### On the band gaps of crystals of two elements

Calculations with SCAN+rVV10 in VASP 6.6.1 provide the band gaps of 7 crystals of two elements, which are set out in the table below. The crystal structures used in these calculations had previously been relaxed with r2SCAN+D3(BJ). The mean atomic mass requires no calculation, since it is fixed by the chemical formula alone.

| crystal | structure | mean atomic mass (u) | band gap (eV) |
|---|---|---|---|
| CO2 | R-3c | 14.7 | 7.2 |
| CS2 | R-3c | 25.4 | 3.1 |
| Se2C | R-3c | 56.7 | 2.4 |
| TiSe3 | P2_1/m | 71.2 | 0.2 |
| Te2C | R-3c | 89.1 | 1.1 |
| TiTe3 | P2_1/m | 107.7 | 0.0 |
| HfTe2 | CdI2 type | 144.6 | 0.0 |

The mean atomic mass and the band gap tend to run in opposite directions here: a higher mean atomic mass usually goes together with a smaller band gap. An exception can be seen in Te2C compared with TiSe3, since Te2C has a higher mean atomic mass (89.1 u as opposed to 71.2 u) but a larger band gap (1.1 eV as opposed to 0.2 eV). For the 4 crystals that contain carbon, the band gap averages 3.5 eV, whereas for the remaining crystals it averages 0.1 eV.